Data set on crystals of two elements: density and mean nearest-neighbour distance

This section reports the density and mean nearest-neighbour distance of 19 crystals of two elements. The values were calculated with CP2K, using rev-vdW-DF2.

```
crystal     structure  density (g/cm³)  mean nearest-neighbour distance (Å)
Rb2Te    antifluorite            3.203                                 3.69
YPb3       Cu3Au type            9.796                                 3.49
TeSe3            Cmmm            5.955                                 2.92
CaS         rock salt            2.611                                 2.84
TaAl2          I4/mmm            7.777                                 2.81
HfI4             P2/c            5.534                                 2.77
Pt3Ir          P4/mmm           21.262                                 2.75
TiAl3          I4/mmm            3.364                                 2.72
Nb3Au           Pm-3n           11.084                                 2.69
HfSe2       CdI2 type            7.484                                 2.68
RuSb2            Pnnm            8.526                                 2.67
Nb3Ir           Pm-3n           11.415                                 2.65
SnS2             R-3m            4.354                                 2.63
HgSe           P3_221            8.648                                 2.60
W3Si            Pm-3n           16.121                                 2.53
ZnS            P6_222            4.461                                 2.39
SnO2             Pbcn            6.689                                 2.07
Sb2O5            Cmcm            5.199                                 2.03
Ta2O5            Pmmn            7.630                                 1.91
```

Of the crystals listed, Rb2Te has the largest mean nearest-neighbour distance, 3.69 Å, and Ta2O5 has the smallest mean nearest-neighbour distance, 1.91 Å. When the mean nearest-neighbour distance is compared with the density across the table, no systematic trend emerges. A comparison of HfSe2 and Ta2O5 shows that a similar density (7.484 g/cm³, 7.630 g/cm³) does not imply a similar mean nearest-neighbour distance (2.68 Å, 1.91 Å).